We use UPET to calculate, with PET-OMat-S, the transverse speed of sound, Poisson's ratio and estimated Vickers hardness of 17 crystals that contain nitrogen. The table collects the results.

```
crystal            transverse speed of sound (km/s)  Poisson's ratio  estimated Vickers hardness (GPa)
Al2Ga3BN6 (P3m1)                               5.15            0.231                             19.32
Al4GaN5 (R3m)                                  5.65            0.234                             18.21
B7As2P3N2 (Imm2)                               5.57            0.213                             18.20
GaAlN2 (P3m1)                                  5.04            0.232                             17.74
Al3Ga3In2N8 (Pm)                               4.16            0.258                             13.88
AlGaInN3 (Imm2)                                4.00            0.262                             13.35
AlGa3In2N6 (Cm)                                3.83            0.256                             13.14
Ga5In3N8 (P3m1)                                3.57            0.264                             12.04
Al2GaIn3N6 (Cm)                                3.72            0.271                             11.94
InAlN2 (P3m1)                                  3.72            0.287                             11.09
Al2GaAsN2 (P3m1)                               3.76            0.274                              9.21
Al3P2N (I-4m2)                                 4.82            0.261                              9.07
Al3AsPN (Imm2)                                 4.13            0.259                              8.20
AlGa2As2N (Pm)                                 3.11            0.256                              7.13
AlGa2As2N (I-4m2)                              3.11            0.262                              6.99
Al2GaAs2N (P3m1)                               2.80            0.312                              4.89
In7As2P3N2 (Imm2)                              2.42            0.293                              4.74
```

Where the estimated Vickers hardness is higher, the transverse speed of sound tends to be higher too. Ga5In3N8 and Al3AsPN break the tendency. The estimated Vickers hardness is higher for Ga5In3N8 (12.04 GPa, against 8.20 GPa), while the transverse speed of sound is lower for Ga5In3N8 (3.57 km/s, against 4.13 km/s). Likewise, AlGa3In2N6 has a higher estimated Vickers hardness than Al3P2N (13.14 GPa against 9.07 GPa), and still its transverse speed of sound of 3.83 km/s is lower than the 4.82 km/s we compute for Al3P2N. Al4GaN5 has the highest transverse speed of sound in the table, 5.65 km/s, and In7As2P3N2 has the lowest transverse speed of sound, 2.42 km/s.